### Fermi velocity and density of states near the Fermi level in crystals with the rock-salt structure that contain nitrogen

Using SIESTA and AM05, I worked out the Fermi velocity and density of states near the Fermi level of 6 crystals with the rock-salt structure that contain nitrogen. The results are gathered in the table. I used crystal structures that had already been relaxed with PBEsol. The mean atomic mass is not a result of the calculations. I read it off the formula.

| crystal | mean atomic mass (u) | mean Fermi velocity (×10⁵ m/s) | DOS within 0.2 eV of the Fermi level (states/eV per atom) |
|---|---|---|---|
| TiN | 30.9 | 7.47 | 0.4 |
| ZrN | 52.6 | 10.54 | 0.3 |
| HfN | 96.2 | 11.22 | 0.3 |
| NbN | 53.5 | 8.41 | 0.5 |
| MnN | 34.5 | 5.11 | 0.6 |
| TaN | 97.5 | 9.72 | 0.4 |

The Fermi velocities range from 5.11 ×10⁵ m/s for MnN up to 11.22 ×10⁵ m/s for HfN. As a rule of thumb, the Fermi velocity and the density of states near the Fermi level pull in opposite directions here: where the Fermi velocity is higher, the density of states near the Fermi level tends to be lower.

NbN and TiN break the pattern. With 8.41 ×10⁵ m/s, NbN has the higher Fermi velocity (against 7.47 ×10⁵ m/s for TiN), while its density of states near the Fermi level of 0.5 states/eV per atom is higher than the 0.4 states/eV per atom of TiN. In the series TiN 7.47 ×10⁵ m/s, ZrN 10.54 ×10⁵ m/s, HfN 11.22 ×10⁵ m/s, one element is replaced by its heavier neighbour in the same group each time, and the Fermi velocity goes up each time.